The table lists the maximum atomic spin moment and gap between filled and empty levels of 13 point defects in crystals that contain oxygen, calculated with r2SCAN in the unnamed plane-wave code. The structures used here are those relaxed with LDA.

| crystal | crystal structure | defect | max. spin moment of an atom (μB) | gap between filled and empty levels (eV) |
|---|---|---|---|---|
| SiO2 | P3_121 | H interstitial, cell of 28 atoms | 0.08 | 1.6 |
| La2O3 | C2/m | N-doped, −2.4% biaxial strain in the (10-10) plane, cell of 40 atoms | 0.66 | 1.0 |
| HfMnO3 | R3c | Cu interstitial, cell of 41 atoms | 3.94 | 0.8 |
| ZrGeO4 | F222 | N-doped, +1.5% biaxial strain in the (110) plane, cell of 30 atoms | 0.52 | 0.7 |
| ZrO2 | P4_2/nmc | P-doped, cell of 24 atoms | 0.28 | 0.7 |
| BaSrTiSnO6 | Pmm2 | H interstitial, cell of 31 atoms | 0.34 | 0.3 |
| TiO2 | P4_2/mnm | Fe-doped, cell of 24 atoms | 3.04 | 0.2 |
| La3LuO6 | Cm | La vacancy (site 3 of 3), cell of 29 atoms | 0.41 | 0.1 |
| Ba3GeO5 | I4/mcm | Ba vacancy (10-fold site), cell of 35 atoms | 0.45 | 0.0 |
| BaTiO3 | Amm2 | Ti vacancy, +2.4% biaxial strain in the (001) plane, cell of 29 atoms | 0.40 | 0.0 |
| YScAl2O6 | R3 | Hg-doped, cell of 40 atoms | 0.15 | 0.0 |
| ScZnInO4 | R3m | Sc vacancy, cell of 27 atoms | 0.37 | 0.0 |
| Ta3NbO10 | Pm | Nb interstitial, cell of 29 atoms | 0.13 | 0.0 |

The maximum atomic spin moment ranges from 0.08 μB for the H interstitial in SiO2 to 3.94 μB for the Cu interstitial in HfMnO3. Sorting by the gap between filled and empty levels does not give any clear pattern in the maximum atomic spin moment.